## Calculated formation energy, minimum direct gap and minimum optical phonon frequency: crystals of space group P4/m

8 crystals of space group P4/m, formation energy, minimum direct gap and minimum optical phonon frequency. All values calculated with PBE in VASP.

```
crystal    formation energy (eV/atom)  minimum direct gap (eV)  min. optical phonon at Γ (cm⁻¹)
LiAu2SbI6                     −0.1148                    0.233                              −82
LiAg2SbI6                     −0.3255                    0.244                              −58
Na2LiSbI6                     −0.8848                    0.230                              −70
KNa2SbI6                      −0.9039                    0.459                              −68
Li2TaAsO6                     −1.9642                    1.518                             −211
Li2TaSbO6                     −2.0878                    2.446                             −184
Li2TaPO6                      −2.1647                    2.695                             −527
Sr2HfTiO6                     −3.2613                    2.686                             −265
```

In most cases, the larger the minimum direct gap, the lower the formation energy. The tendency does not hold for LiAu2SbI6 and Na2LiSbI6. Although the minimum direct gap of LiAu2SbI6 (0.233 eV) is larger than that of Na2LiSbI6 (0.230 eV), its formation energy (−0.1148 eV/atom) is higher than that of Na2LiSbI6 (−0.8848 eV/atom). Of the crystals listed, 4 contain oxygen. Their mean formation energy is −2.3695 eV/atom, against −0.5573 eV/atom for the others. Formation energy: maximum −0.1148 eV/atom (LiAu2SbI6), minimum −3.2613 eV/atom (Sr2HfTiO6). Formation energy shows no steady trend down the group in the series Li2TaPO6 −2.1647 eV/atom, Li2TaAsO6 −1.9642 eV/atom, Li2TaSbO6 −2.0878 eV/atom. Where the table gives a negative phonon frequency, that frequency is imaginary, and the structure is not stable in this configuration.